Set: 10 crystals that contain copper. Quantities: volume per atom, density and formation energy. Source: PBE calculations in VASP. The column of mean atomic mass needs no calculation. The formula fixes it.

```
crystal             mean atomic mass (u)  volume per atom (Å³)  density (g/cm³)  formation energy (eV/atom)
GaCuC2O6 (R-3)                      25.3                 9.911            4.244                     -1.2573
AlGaCu2O4 (P2/m)                    36.0                10.848            5.507                     -1.6915
CdCu2 (I4/mmm)                      79.8                14.948            8.869                      0.0553
MnCuPb2O4 (P4/mmm)                  74.6                15.023            8.247                     -1.0880
LaAl8Cu4 (I4/mmm)                   46.8                15.901            4.891                     -0.3143
CuMo2 (fluorite)                    85.1                16.328            8.659                      0.9500
ZnCuSn2O4 (P4mm)                    53.8                16.445            5.432                     -1.0852
InCu2Ag3 (P-6m2)                    94.3                17.022            9.195                      0.1212
CuPdSn2 (Pmma)                     101.8                20.170            8.385                     -0.2436
InCuSn (I4mm)                       99.0                21.537            7.635                      0.1035
```

A larger volume per atom usually goes with a higher mean atomic mass in this table. The trend fails for LaAl8Cu4 against CdCu2. Volume per atom: 15.901 Å³ and 14.948 Å³. Mean atomic mass: 46.8 u and 79.8 u. The mean atomic mass of LaAl8Cu4 is lower despite the larger volume per atom. CuMo2 and ZnCuSn2O4 nearly match in volume per atom (16.328 Å³, 16.445 Å³). In mean atomic mass they are well apart (85.1 u, 53.8 u). Mean volume per atom: 19.384 Å³ for the 3 crystals that contain tin, 14.283 Å³ for the others. Of all entries, InCuSn shows the largest volume per atom, 21.537 Å³. At the other end is GaCuC2O6, with 9.911 Å³.